Listed below are 8 crystals that contain nickel together with their maximum zone-centre phonon frequency without LO shift, formation energy and mean nearest-neighbour distance, as calculated with MACE-MPA-0 in MACE.

```
crystal,structure,"max. phonon at Γ, no LO shift (cm⁻¹)",formation energy (eV/atom),mean nearest-neighbour distance (Å)
V2Ni,antifluorite,193.45,0.4456,2.42
NiSiAs,half-Heusler,220.72,-0.1135,2.47
BaGaNi2Si,I4mm,327.19,-0.4355,2.54
CoNiOsSi6,Imm2,377.93,-0.3634,2.35
Fe9NiPd2,P4/mmm,252.18,0.0500,2.52
NiRu2,C2/m,210.24,0.0753,2.56
Fe3Ni3Pt2,P4mm,238.98,-0.1350,2.58
FeNi2Pt,P2/m,257.98,-0.1386,2.51
```

There is a general tendency for the maximum zone-centre phonon frequency without LO shift to be lower where the formation energy is higher. A counterexample is provided by CoNiOsSi6 and BaGaNi2Si. With a formation energy of -0.3634 eV/atom, CoNiOsSi6 lies above BaGaNi2Si at -0.4355 eV/atom, but its maximum zone-centre phonon frequency without LO shift, at 377.93 cm⁻¹, is higher than the 327.19 cm⁻¹ found for BaGaNi2Si. If we separate out the 3 crystals that contain silicon, their mean maximum zone-centre phonon frequency without LO shift comes to 308.61 cm⁻¹, while the rest average 230.57 cm⁻¹. The maximum zone-centre phonon frequency without LO shift is highest for CoNiOsSi6 (377.93 cm⁻¹) and lowest for V2Ni (193.45 cm⁻¹).